# Computed formation energy and density for crystals that contain niobium

We calculate formation energy and density for 11 crystals that contain niobium with revPBE, running SIESTA 5.4.2, and list the results below.

```
crystal             formation energy (eV/atom)  density (g/cm³)
Ta2Nb (CdI2 type)                         0.27            13.19
TaNb (CsCl type)                          0.00            12.31
Ta3Nb2C5 (R3m)                           -0.15             9.61
ZrHfNbN3 (Imm2)                          -1.54             9.50
Nb3Sb (Pm-3n)                            -0.24             8.78
Ba2NbRuO6 (Fm-3m)                        -2.46             6.79
NbP (WC type)                            -1.01             6.33
Nb3N5 (Cmcm)                             -0.99             5.49
Zr3Ti4NbSi8 (Pmm2)                       -0.48             4.95
Li2NbVO6 (R3)                            -2.37             3.92
NbSF2 (P4/mmm)                           -2.17             3.37
```

- The formation energy is highest for Ta2Nb (0.27 eV/atom) and lowest for Ba2NbRuO6 (-2.46 eV/atom).
- We see a general tendency for a higher density to go with a higher formation energy.
- Compare ZrHfNbN3 with Zr3Ti4NbSi8: the density of ZrHfNbN3 is higher (9.50 g/cm³ against 4.95 g/cm³), and still its formation energy is lower, at -1.54 eV/atom against -0.48 eV/atom.
- Ta3Nb2C5 matches ZrHfNbN3 closely in density (9.61 g/cm³ against 9.50 g/cm³) but not in formation energy, where it has -0.15 eV/atom against -1.54 eV/atom.
- We split the table: 3 crystals contain tantalum and average 0.04 eV/atom for the formation energy, the remaining ones -1.41 eV/atom.